The table lists the elastic constant C33, Poisson's ratio, mean nearest-neighbour distance and Debye temperature of 16 crystals of space group R3m, calculated with MACE-MPA-0 in MACE 0.3.16.

| crystal | C33 (GPa) | Poisson's ratio | mean nearest-neighbour distance (Å) | elastic Debye temperature (K) |
|---|---|---|---|---|
| CdAl2O4 | 279.2 | 0.3592 | 1.925 | 448.7 |
| GaTlP2 | 131.3 | 0.3359 | 2.437 | 236.7 |
| In4CdAs4Te | 88.9 | 0.3353 | 2.698 | 194.4 |
| Al2Ga3As3N2 | 187.8 | 0.3351 | 2.195 | 325.7 |
| InBSbAs | 101.0 | 0.3348 | 2.275 | 223.7 |
| Sc2ZnO4 | 220.6 | 0.3323 | 2.051 | 530.6 |
| Al5P4N | 200.1 | 0.3266 | 2.235 | 508.7 |
| In5P4N | 129.6 | 0.3239 | 2.455 | 278.7 |
| Mg2Zn3Se4S | 96.8 | 0.3207 | 2.474 | 267.3 |
| Zr2AuRhSn2 | 193.9 | 0.3183 | 2.734 | 275.6 |
| Mg3CdSiSnO8 | 249.6 | 0.3163 | 1.908 | 536.9 |
| RbScPBr | 62.9 | 0.3092 | 2.890 | 235.1 |
| MoSiC2 | 297.2 | 0.2833 | 1.928 | 582.3 |
| NbSi4C5 | 364.8 | 0.2750 | 1.926 | 761.0 |
| ScAlIn2N4 | 374.2 | 0.2701 | 2.231 | 586.6 |
| Si5Ge9 | 146.8 | 0.2611 | 2.420 | 375.0 |

Crystals with a larger mean nearest-neighbour distance mostly have a lower elastic constant C33. Compare Zr2AuRhSn2 with InBSbAs: Zr2AuRhSn2 has the larger mean nearest-neighbour distance (2.734 Å versus 2.275 Å) but the higher elastic constant C33 (193.9 GPa versus 101.0 GPa). The mean nearest-neighbour distance ranges from 1.908 Å for Mg3CdSiSnO8 to 2.890 Å for RbScPBr. Compare Al2Ga3As3N2 and ScAlIn2N4: similar mean nearest-neighbour distances (2.195 Å, 2.231 Å), clearly different elastic constants C33 (187.8 GPa, 374.2 GPa).